This report covers 18 crystals of four elements. Their volume per atom and minimum direct gap were obtained from rev-vdW-DF2 calculations carried out with VASP. The mean atomic mass is included for reference and is simply worked out from the formula of each crystal.

```json
[
  {"crystal": "SnPb4Te4Se (R3m)", "volume per atom (Å³)": 33.010, "mean atomic mass (u)": 153.7, "minimum direct gap (eV)": 0.514},
  {"crystal": "GeBiSbTe4 (Pm)", "volume per atom (Å³)": 31.900, "mean atomic mass (u)": 130.5, "minimum direct gap (eV)": 0.313},
  {"crystal": "Pb4Bi2Te2S5 (R-3m)", "volume per atom (Å³)": 28.491, "mean atomic mass (u)": 127.9, "minimum direct gap (eV)": 0.356},
  {"crystal": "ScBiSb2Te6 (R3m)", "volume per atom (Å³)": 32.475, "mean atomic mass (u)": 126.3, "minimum direct gap (eV)": 0.445},
  {"crystal": "WMo3Te6Se2 (Pm)", "volume per atom (Å³)": 24.213, "mean atomic mass (u)": 116.3, "minimum direct gap (eV)": 0.842},
  {"crystal": "CdSnI3Br (Cm)", "volume per atom (Å³)": 36.913, "mean atomic mass (u)": 115.3, "minimum direct gap (eV)": 2.171},
  {"crystal": "WMo3Te2Se6 (P3m1)", "volume per atom (Å³)": 21.654, "mean atomic mass (u)": 100.1, "minimum direct gap (eV)": 1.036},
  {"crystal": "GePbSeS (Pmn2_1)", "volume per atom (Å³)": 24.961, "mean atomic mass (u)": 97.7, "minimum direct gap (eV)": 0.454},
  {"crystal": "Mg2CdSn5Se8 (Pm)", "volume per atom (Å³)": 27.716, "mean atomic mass (u)": 86.6, "minimum direct gap (eV)": 0.722},
  {"crystal": "Ge3PbSe2S2 (Imm2)", "volume per atom (Å³)": 23.523, "mean atomic mass (u)": 80.9, "minimum direct gap (eV)": 0.340},
  {"crystal": "PbHClO (C2/m)", "volume per atom (Å³)": 17.562, "mean atomic mass (u)": 64.9, "minimum direct gap (eV)": 2.846},
  {"crystal": "KGaBr2Cl2 (C2/m)", "volume per atom (Å³)": 27.083, "mean atomic mass (u)": 56.6, "minimum direct gap (eV)": 1.628},
  {"crystal": "Al8Te2Se3S3 (Cm)", "volume per atom (Å³)": 25.456, "mean atomic mass (u)": 50.3, "minimum direct gap (eV)": 1.214},
  {"crystal": "GaBAsN (Amm2)", "volume per atom (Å³)": 16.717, "mean atomic mass (u)": 42.4, "minimum direct gap (eV)": 1.466},
  {"crystal": "BaSrTi2O6 (P4/mmm)", "volume per atom (Å³)": 12.469, "mean atomic mass (u)": 41.7, "minimum direct gap (eV)": 1.833},
  {"crystal": "WSiGe2O8 (P3)", "volume per atom (Å³)": 20.111, "mean atomic mass (u)": 40.4, "minimum direct gap (eV)": 3.120},
  {"crystal": "TiP2O6F2 (P-3m1)", "volume per atom (Å³)": 12.843, "mean atomic mass (u)": 22.2, "minimum direct gap (eV)": 2.332},
  {"crystal": "LiH2NO3 (P2_1/c)", "volume per atom (Å³)": 10.143, "mean atomic mass (u)": 10.1, "minimum direct gap (eV)": 2.777}
]
```

Among these crystals, LiH2NO3 has the smallest volume per atom, 10.143 Å³, while CdSnI3Br has the largest volume per atom, 36.913 Å³. Most crystals with a larger volume per atom also show a higher mean atomic mass, but this holds as a tendency rather than a rule.

The tendency does not hold for KGaBr2Cl2 and WMo3Te2Se6. The volume per atom of KGaBr2Cl2 is larger, 27.083 Å³ compared with 21.654 Å³, but its mean atomic mass, 56.6 u, is lower than that of WMo3Te2Se6, 100.1 u. Mg2CdSn5Se8 and WMo3Te6Se2 do not follow the tendency either. With 27.716 Å³ for Mg2CdSn5Se8 and 24.213 Å³ for WMo3Te6Se2, the volume per atom is larger for Mg2CdSn5Se8, while the mean atomic mass is lower for Mg2CdSn5Se8, at 86.6 u against 116.3 u. If we split the table into the 5 crystals that contain oxygen and the rest, the mean volume per atom comes out at 14.626 Å³ and 27.239 Å³ respectively.

Bear in mind that these calculations say nothing about whether every crystal here can be made, and some are known only on paper.